## Calculated values of mean nearest-neighbour distance and density for crystals that contain nitrogen

I ran MACE-MPA-0+D3(BJ) calculations in MACE 0.3.16 for 9 crystals that contain nitrogen, and the table gives the mean nearest-neighbour distance and density that came out of them. The mean atomic mass is not a result of the calculations. It follows from the formula.

```
crystal    structure  mean nearest-neighbour distance (Å)  mean atomic mass (u)  density (g/cm³)
Hf3N4          Fd-3m                                2.096                    84           10.888
Cs2Zn3SN2     P6/mmm                                2.412                    65            3.844
Hf3Ge3N8        Imm2                                1.989                    62            8.835
Y2InN3          Immm                                2.389                    56            6.686
Y3AlIn4N8       C222                                2.245                    54            6.983
TaNb3N4O4         Cm                                1.956                    48            5.788
Al2GaInN4      P-42m                                1.943                    37            5.167
GaBN2           Pmm2                                1.557                    27            3.726
BN          wurtzite                                1.553                    12            3.571
```

On the whole, the density is higher where the mean atomic mass is higher, though not in every case. The tendency does not hold for Cs2Zn3SN2 and Y3AlIn4N8. The mean atomic mass of Cs2Zn3SN2 is 65 u and that of Y3AlIn4N8 is 54 u, but the density of Cs2Zn3SN2, 3.844 g/cm³, is lower than the 6.983 g/cm³ of Y3AlIn4N8. I find Cs2Zn3SN2 less dense than Y3AlIn4N8 even though its atoms are heavier. Each atom occupies 28.2 Å³, against 12.9 Å³ in Y3AlIn4N8, and this outweighs the extra mass. The highest density in the table belongs to Hf3N4, at 10.888 g/cm³, and the lowest to BN, at 3.571 g/cm³.